## Densities of states near the Fermi level in crystals that contain cobalt, computed values

Below are 12 crystals that contain cobalt. We calculated their densities of states near the Fermi level with PBEsol, using GPAW. The crystal structures were relaxed beforehand with another method, LDA. The mean atomic mass is taken from the formula. It is not a result of the calculations.

| crystal | structure | mean atomic mass (u) | DOS within 0.2 eV of the Fermi level (states/eV per atom) |
|---|---|---|---|
| CdCoSb2S2 | Pm | 79.83 | 0.2 |
| Co2PdSi6 | P-3m1 | 43.64 | 0.3 |
| Co2IrSi6 | P-3m1 | 53.18 | 0.3 |
| In3CoAu | P3m1 | 120.07 | 0.3 |
| Co2RuSi6 | P-3m1 | 43.05 | 0.3 |
| Tl3CoAu | P3m1 | 173.81 | 0.4 |
| Zn3CoAu | P3m1 | 90.41 | 0.6 |
| CoAgSb2 | P-3m1 | 102.58 | 0.7 |
| LaCo3B | Pm-3m | 65.30 | 0.8 |
| CoRe3 | P6_3/mmc | 154.39 | 0.9 |
| CrCoAs | P4/nmm | 61.95 | 1.0 |
| AlCo6W | P4/mmm | 70.55 | 1.1 |

The density of states near the Fermi level is highest for AlCo6W (1.1 states/eV per atom) and lowest for CdCoSb2S2 (0.2 states/eV per atom). The mean atomic mass does not tell you much about the density of states near the Fermi level here. We see no clear trend.